### Results for films with (11-20) faces: work function and surface energy

Below are the work function and surface energy of 18 films with (11-20) faces, all calculated with PBEsol in GPAW.

<table>
<tr><th>crystal</th><th>crystal structure</th><th>film</th><th>work function (eV)</th><th>surface energy (J/m²)</th></tr>
<tr><td>VN(11-20)</td><td>WC type</td><td>9.5 Å</td><td>4.147</td><td>3.7</td></tr>
<tr><td>TaP(11-20)</td><td>WC type</td><td>13.1 Å</td><td>4.227</td><td>2.9</td></tr>
<tr><td>W2SiC(11-20)</td><td>P-6m2</td><td>10.4 Å</td><td>4.559</td><td>2.9</td></tr>
<tr><td>NiMoP2(11-20)</td><td>P6_3/mmc</td><td>8.3 Å</td><td>4.758</td><td>2.2</td></tr>
<tr><td>VGaC2(11-20)</td><td>R3m</td><td>4.9 Å</td><td>4.118</td><td>2.1</td></tr>
<tr><td>ZrMoN2(11-20)</td><td>P-6m2</td><td>8.9 Å</td><td>3.770</td><td>1.8</td></tr>
<tr><td>TiCu(11-20)</td><td>WC type</td><td>4.0 Å</td><td>3.671</td><td>1.8</td></tr>
<tr><td>NaCoO2(11-20)</td><td>R-3m</td><td>5.8 Å</td><td>3.393</td><td>1.7</td></tr>
<tr><td>TiMoN2(11-20)</td><td>P-6m2</td><td>7.0 Å</td><td>3.487</td><td>1.6</td></tr>
<tr><td>TiAs(11-20)</td><td>P6_3/mmc</td><td>7.2 Å</td><td>4.411</td><td>1.6</td></tr>
<tr><td>AlCu(11-20)</td><td>R-3m</td><td>5.5 Å</td><td>4.059</td><td>1.3</td></tr>
<tr><td>Al7Ni(11-20)</td><td>P-6m2</td><td>4.2 Å</td><td>4.209</td><td>1.3</td></tr>
<tr><td>B3PN2(11-20)</td><td>P3m1</td><td>4.1 Å</td><td>5.282</td><td>1.2</td></tr>
<tr><td>YAl2Ge2(11-20)</td><td>P-3m1</td><td>8.5 Å</td><td>4.031</td><td>1.1</td></tr>
<tr><td>CuAuSn2(11-20)</td><td>P-6m2</td><td>4.2 Å</td><td>4.456</td><td>0.8</td></tr>
<tr><td>SiGe2Pb(11-20)</td><td>R3m</td><td>6.3 Å</td><td>4.752</td><td>0.7</td></tr>
<tr><td>CdPb(11-20)</td><td>WC type</td><td>8.5 Å</td><td>3.763</td><td>0.4</td></tr>
<tr><td>Bi(11-20)</td><td>R-3m</td><td>4.5 Å</td><td>4.056</td><td>0.3</td></tr>
</table>

Of all the crystals here, B3PN2(11-20) has the largest work function (5.282 eV) and NaCoO2(11-20) the smallest (3.393 eV). For these crystals, the work function does not follow the surface energy in any obvious way. A mean work function of 4.756 eV holds for the 3 crystals that contain phosphorus, compared with 4.059 eV for the others.